The table covers 9 crystals of space group R-3m. Each row gives bulk modulus and formation energy as calculated with MACE-MPA-0, using MACE.

\begin{tabular}{lrr}
\hline
crystal & bulk modulus (GPa) & formation energy (eV/atom) \\
\hline
Al4Ga3Tl & 47.6 & 0.146 \\
LiAg3O2 & 60.4 & -0.594 \\
CaZnO2 & 133.8 & -2.226 \\
Al2CdSO3 & 140.6 & -2.028 \\
LaNd3Zr4O14 & 166.0 & -3.590 \\
Fe2Ni3 & 176.0 & -0.007 \\
AlGa2In2N5 & 200.4 & -0.093 \\
Ti3NbC4 & 280.5 & -0.810 \\
Hf3NbC4 & 292.2 & -0.923 \\
\hline
\end{tabular}

LaNd3Zr4O14 has the lowest formation energy, −3.590 eV/atom, and Al4Ga3Tl the highest, 0.146 eV/atom. Between the bulk modulus and the formation energy, this table shows no clear relation.